## A table of calculated minimum direct gap, lattice thermal conductivity at 300 K and mean nearest-neighbour distance for crystals with the half-Heusler structure

Using VASP 6.6.1 and PBEsol, we determined the minimum direct gap, lattice thermal conductivity at 300 K and mean nearest-neighbour distance of 9 crystals with the half-Heusler structure. The table summarizes these results.

<table>
<tr><th>crystal</th><th>minimum direct gap (eV)</th><th>lattice thermal conductivity at 300 K (W/(m K))</th><th>mean nearest-neighbour distance (Å)</th></tr>
<tr><td>LiZnN</td><td>0.68</td><td>15.2</td><td>2.1041</td></tr>
<tr><td>NaAlSi</td><td>1.23</td><td>8.0</td><td>2.7041</td></tr>
<tr><td>TiCoBi</td><td>1.63</td><td>24.5</td><td>2.5760</td></tr>
<tr><td>TiPdSi</td><td>1.53</td><td>31.9</td><td>2.5160</td></tr>
<tr><td>LuNiSb</td><td>1.22</td><td>12.1</td><td>2.6777</td></tr>
<tr><td>VRuSb</td><td>1.05</td><td>15.3</td><td>2.5865</td></tr>
<tr><td>NbCoSn</td><td>1.29</td><td>20.4</td><td>2.5509</td></tr>
<tr><td>YNiSb</td><td>1.27</td><td>9.6</td><td>2.7152</td></tr>
<tr><td>TiPtGe</td><td>1.80</td><td>27.4</td><td>2.5627</td></tr>
</table>

The data showed a general tendency for the lattice thermal conductivity at 300 K to be lower where the mean nearest-neighbour distance was larger. One deviation concerned TiCoBi and LiZnN. Although TiCoBi had the larger mean nearest-neighbour distance, with 2.5760 Å against 2.1041 Å, its lattice thermal conductivity at 300 K (24.5 W/(m K)) was higher than that of LiZnN (15.2 W/(m K)). The calculations placed TiPdSi at the top of the range in lattice thermal conductivity at 300 K, with 31.9 W/(m K), and NaAlSi at the bottom, with 8.0 W/(m K). A mean lattice thermal conductivity at 300 K of 27.9 W/(m K) was found for the 3 crystals that contain titanium, and one of 13.4 W/(m K) for the rest.